The table below lists the effective electron mass and minimum direct gap of 10 single layers that contain oxygen, all calculated with GLLB-SC in GPAW. All calculations start from crystal structures that PBEsol has already relaxed.

\begin{tabular}{lrr}
\hline
crystal & electron mass (mₑ) & minimum direct gap (eV) \\
\hline
ZrMo2O8 & 0.8 & 5.8 \\
ScBCO & 0.7 & 1.7 \\
Sr3SO6 & 0.6 & 6.7 \\
InBCO & 0.6 & 1.9 \\
Ba3SO6 & 0.6 & 7.0 \\
Pb3SO6 & 0.6 & 4.8 \\
GaBCO & 0.6 & 2.8 \\
Sn3SO6 & 0.5 & 3.9 \\
WMoO4 & 0.5 & 2.2 \\
PbO & 0.4 & 5.1 \\
\hline
\end{tabular}

Between ScBCO, at 1.7 eV, and Ba3SO6, at 7.0 eV, lie the minimum direct gaps of all the other crystals. In these crystals, the effective electron mass does not follow the minimum direct gap in any clear way. Split the table in two: 3 crystals contain boron and average a minimum direct gap of 2.1 eV, and the remaining ones average 5.1 eV.